Computed net spin moment per atom and band gap across crystals that contain vanadium

Here you will find 16 crystals that contain vanadium with their net spin moment per atom and band gap, each value calculated using PBE+U as implemented in GPAW. Be aware that the structures were not relaxed with the same method. The relaxation was done earlier with PBE.

| crystal | structure | net moment per atom (μB) | band gap (eV) |
|---|---|---|---|
| HfTi2VO8 | Pm | 0.08 | 2.10 |
| Ba2TiVO6 | P4/mmm | 0.10 | 0.00 |
| Ba2HfVO6 | P4/mmm | 0.10 | 0.00 |
| HfVO4 | Cmmm | 0.17 | 1.62 |
| HfTiV2O8 | P2 | 0.17 | 1.50 |
| CaVO3 | cubic perovskite | 0.20 | 0.00 |
| Cs2VBiO4 | C2 | 0.25 | 1.69 |
| VO2 | P4_2/mnm | 0.33 | 0.00 |
| NbVO4 | I4_1md | 0.33 | 1.79 |
| Li3V2SbO6 | C2/m | 0.33 | 0.95 |
| VWO4 | Cmmm | 0.36 | 0.00 |
| VWO4 | I-4m2 | 0.43 | 0.00 |
| VClF2 | P4/mmm | 0.50 | 1.06 |
| V2MnO6 | C2/m | 0.56 | 1.47 |
| VMn2BiO7 | Cm | 0.73 | 1.02 |
| V3C2F | P-4m2 | 1.00 | 0.00 |

In this table the net spin moment per atom and the band gap show no clear relation to each other.